Volume per atom and density of crystals that contain sulfur

Values of volume per atom and density for 6 crystals that contain sulfur are given below. They were calculated with the unnamed code at the rVV10+SOC level.

| crystal | structure | volume per atom (Å³) | density (g/cm³) |
|---|---|---|---|
| Pb4Se3S | Pm-3m | 29.518 | 7.7 |
| Ba2HfSe2S2 | I4/mmm | 29.242 | 5.5 |
| Pb2SeS | P4/mmm | 28.795 | 7.6 |
| Pb4SeS3 | Pm-3m | 28.042 | 7.4 |
| PbS | rock salt | 27.278 | 7.3 |
| Mg3ZnHg2S6 | P3m1 | 23.761 | 4.3 |

The largest volume per atom is found for Pb4Se3S, with 29.518 Å³. The smallest is found for Mg3ZnHg2S6, with 23.761 Å³. The volume per atom and the density tend to increase together in this table. Ba2HfSe2S2 and Pb4SeS3 go against this tendency. Ba2HfSe2S2 has the larger volume per atom of the two (29.242 Å³ against 28.042 Å³). Yet its density is lower: 5.5 g/cm³ against 7.4 g/cm³. The density follows from two numbers: the mean atomic mass in u and the volume per atom in Å³. Divide the first by the second and multiply by 1.6605. The result is in g/cm³.